Density, formation energy and volume per atom of crystals that contain magnesium

The density, formation energy and volume per atom shown here for 7 crystals that contain magnesium are calculated values. UPET 0.3.1 was used, with PET-OMat-S as the method. Unlike the other columns, the mean atomic mass follows directly from the formula.

| crystal | structure | mean atomic mass (u) | density (g/cm³) | formation energy (eV/atom) | volume per atom (Å³) |
|---|---|---|---|---|---|
| Mg2SeS | I-42d | 39.9 | 2.655 | -1.33 | 25.0 |
| Mg6TeS5 | P3m1 | 36.1 | 2.428 | -1.30 | 24.7 |
| MgGa2Se4 | I-42m | 68.5 | 4.358 | -0.77 | 26.1 |
| Y2MgAu2Sn | P3m1 | 119.1 | 8.274 | -0.70 | 23.9 |
| MgZn2HgTe4 | Cm | 108.3 | 5.527 | -0.48 | 32.5 |
| MgCo3C | Pm-3m | 42.6 | 6.600 | -0.10 | 10.7 |
| MgAl2 | Cmcm | 26.1 | 2.363 | 0.02 | 18.3 |

Of all crystals in the table, MgAl2 has the lowest density (2.363 g/cm³) and Y2MgAu2Sn the highest (8.274 g/cm³). A tendency can be seen for the mean atomic mass to be higher in crystals whose density is higher.

An exception is found for MgCo3C and MgGa2Se4: the density of MgCo3C is higher (6.600 g/cm³ against 4.358 g/cm³), yet its mean atomic mass is lower (42.6 u against 68.5 u). MgGa2Se4 is less dense than MgCo3C even though its atoms are heavier. This is because they take up more room, with a volume per atom of 26.1 Å³ against 10.7 Å³. Since density is the mean atomic mass divided by the volume per atom, the larger volume outweighs the heavier atoms.